The table lists the mean nearest-neighbour distance and net spin moment per atom of 18 films that contain iron. All values were calculated with PBE in Quantum ESPRESSO.

| crystal | crystal structure | film | mean nearest-neighbour distance (Å) | net moment per atom (μB) |
|---|---|---|---|---|
| FeSi2(111) | fluorite | 15.6 Å | 2.31 | 0.00 |
| Fe2CuAuBi2(001) | – | 8 Å, Bi at the surface | 2.70 | 0.91 |
| FeCu3(110) | P4/mmm | 3.6 Å | 2.48 | 0.77 |
| FeCo(010) | P2_1/m | 6.0 Å | 2.41 | 2.31 |
| GaFe3(111) | Cu3Au type | 4.2 Å | 2.46 | 1.90 |
| FeCl2(100) | rutile | 8.9 Å | 2.41 | 1.33 |
| FeCoNi(001) | – | 12 Å, Fe at the surface | 2.44 | 1.71 |
| Fe3Ni2(110) | I4/mmm | 5.3 Å | 2.47 | 1.96 |
| FeRh(110) | CsCl type | 12.8 Å | 2.57 | 2.15 |
| BeFeNi2(110) | P4/mmm | 3.6 Å | 2.26 | 0.87 |
| Fe2CoNi(100) | I4/mmm | 7.3 Å | 2.48 | 2.01 |
| Fe3Co2Pd(100) | Cmmm | 6.0 Å | 2.47 | 2.15 |
| Fe5Ni(100) | Cmmm | 6.0 Å | 2.45 | 2.41 |
| FeNi3(111) | Cu3Au type | 6.1 Å | 2.47 | 1.29 |
| Fe3Pt(111) | Cu3Au type | 8.6 Å | 2.62 | 2.22 |
| Fe2Ru(100) | Fmmm | 5.7 Å | 2.39 | 1.78 |
| TiFeSb4(100) | I422 | 10.0 Å | 2.72 | 0.35 |
| FeAgAu2(101) | – | 10 Å, Fe at the surface | 2.78 | 0.83 |

The net spin moment per atom ranges from 0.00 μB for FeSi2(111) to 2.41 μB for Fe5Ni(100). Knowing the net spin moment per atom of a crystal here says little about its mean nearest-neighbour distance. The mean net spin moment per atom is 2.04 μB for the 4 crystals that contain cobalt. It is 1.34 μB for all other crystals.